**Mean nearest-neighbour distance and elastic constant C44 of crystals that contain iron**

The mean nearest-neighbour distance and elastic constant C44 of 9 crystals that contain iron were calculated with PET-OMat-S, using UPET, and are given in the table. The mean atomic mass column comes from the formula, not from the calculations.

\begin{tabular}{lrrrr}
\hline
crystal & structure & mean nearest-neighbour distance (Å) & C44 (GPa) & mean atomic mass (u) \\
\hline
Ca3FeCu2O6 & P4/mmm & 2.089 & 31 & 33.3 \\
Fe4Ni2Pt & R-3m & 2.391 & 26 & 76.5 \\
PrFeS3 & cubic perovskite & 2.467 & 18 & 58.6 \\
Fe3SiSn & R3m & 2.476 & 48 & 62.9 \\
Fe2Co2Ni3 & I4mm & 2.480 & 112 & 57.9 \\
Fe4Co3Pd & Im-3m & 2.514 & 113 & 63.3 \\
Fe5Co2PdPt2 & P4/mmm & 2.570 & 105 & 89.4 \\
Ti2MnFe & P4/mmm & 2.570 & 57 & 51.6 \\
Zn2FeW & P4/mmm & 2.642 & 84 & 92.6 \\
\hline
\end{tabular}

- Of all entries, Fe4Co3Pd has the highest elastic constant C44, 113 GPa, and PrFeS3 the lowest elastic constant C44, 18 GPa.
- A higher elastic constant C44 generally goes with a larger mean nearest-neighbour distance here, though not in every case.
- Fe4Co3Pd and Zn2FeW go against this: Fe4Co3Pd has the higher elastic constant C44 (113 GPa against 84 GPa) but the smaller mean nearest-neighbour distance (2.514 Å against 2.642 Å).
- For the 3 crystals that contain cobalt, mean elastic constant C44 is 110 GPa. For all others it is 44 GPa.